Listed here are the lattice parameter a and band gap of 9 crystals of space group I-4m2, each value calculated with MS2 in GPAW.

```
crystal	a (Å)	band gap (eV)
In3SbAs2	4.4169	0.00
In2AgAsSe2	4.2601	0.00
ZrHfSe4	5.2973	0.19
Ga3SbAs2	4.1339	0.42
GaB2P3	3.3845	0.93
ZnCd2Se3	4.1908	1.06
Al3SbAs2	4.1340	1.50
AlIn2P3	4.0592	1.80
AlGa2P3	3.8816	1.96
```

In this table the largest lattice parameter a belongs to ZrHfSe4, with 5.2973 Å, and the smallest lattice parameter a to GaB2P3, with 3.3845 Å. Crystals with a larger band gap mostly have a smaller lattice parameter a. I note ZnCd2Se3 and Ga3SbAs2 as one departure from the rule. The band gap of ZnCd2Se3 (1.06 eV) is larger than that of Ga3SbAs2 (0.42 eV), and still its lattice parameter a, 4.1908 Å, is larger than 4.1339 Å. The same break occurs between Al3SbAs2 and GaB2P3, too. In my data Al3SbAs2 has a band gap of 1.50 eV and GaB2P3 one of 0.93 eV, so the band gap of Al3SbAs2 is larger. Even so, the lattice parameter a of Al3SbAs2 comes out at 4.1340 Å, which is larger than the 3.3845 Å of GaB2P3. For Al3SbAs2 4.1340 Å, Ga3SbAs2 4.1339 Å, In3SbAs2 4.4169 Å, I find the lattice parameter a going up at some steps and down at others.